### Comparison of Poisson's ratio and elastic constant C12 across crystals of space group P6/mmm

Below are the Poisson's ratio and elastic constant C12 of 17 crystals of space group P6/mmm. Every value was computed with PET-OMat-S using UPET 0.3.1.

```
crystal	Poisson's ratio	C12 (GPa)
ZrB2	0.129	38
TaB2	0.221	134
LaFe3Sn2	0.239	60
Ti	0.252	86
MoB2	0.267	109
ScNi3B2	0.275	121
LaYGa4Rh6	0.281	79
FeB2	0.282	261
BaLi2	0.291	7
LaFe5	0.292	57
FeNiSn2	0.292	81
IrSn	0.301	101
Li2Pt	0.303	35
CaMnCo10	0.325	93
LuPt5	0.333	155
LaAg2	0.373	62
CaTiCo10	0.397	141
```

FeB2 has the highest elastic constant C12 in the table, at 261 GPa, while BaLi2 has the lowest elastic constant C12, at 7 GPa. Across these crystals, the Poisson's ratio and the elastic constant C12 do not appear to be related in any obvious way. LaYGa4Rh6 and FeB2 have almost the same Poisson's ratio (0.281 and 0.282), but their elastic constant C12 differs clearly: 79 GPa against 261 GPa.